Maximum atomic spin moment and density of states near the Fermi level calculated for films that contain iron

We calculated the maximum atomic spin moment and density of states near the Fermi level of 9 films that contain iron with r2SCAN+rVV10 in VASP. The table gives the values. Structural relaxation had been carried out earlier with PBE, and the relaxed structures were used as given.

| crystal | crystal structure | film | max. spin moment of an atom (μB) | DOS within 0.2 eV of the Fermi level (states/eV per atom) |
|---|---|---|---|---|
| Nb5Fe2(001) | – | 12 Å, Fe at the surface | 2.88 | 1.03 |
| Fe3Ni2(001) | C2/m | 16.5 Å | 2.97 | 0.80 |
| Fe3Co(110) | Fm-3m | 4.0 Å | 2.94 | 0.77 |
| Fe3Co2Ni(010) | Cmmm | 11.7 Å | 3.17 | 0.77 |
| Fe4Co(001) | I4/mmm | 14.3 Å | 3.15 | 0.72 |
| Fe2As(100) | P4/nmm | 7.3 Å | 2.96 | 0.72 |
| FeGe(001) | P2_13 | 9.3 Å | 2.60 | 0.64 |
| MnFeNi4Si2(110) | – | 8 Å, Fe at the surface | 3.67 | 0.64 |
| FeCoB2(010) | Amm2 | 5.7 Å | 2.58 | 0.56 |

- The density of states near the Fermi level did not follow the maximum atomic spin moment in any clear way across these crystals.
- We compared the 3 crystals that contain nickel with the rest: their mean maximum atomic spin moment was 3.27 μB, compared with 2.85 μB for the others.
- In this set, the maximum atomic spin moment was largest for MnFeNi4Si2(110), with 3.67 μB, and smallest for FeCoB2(010), with 2.58 μB.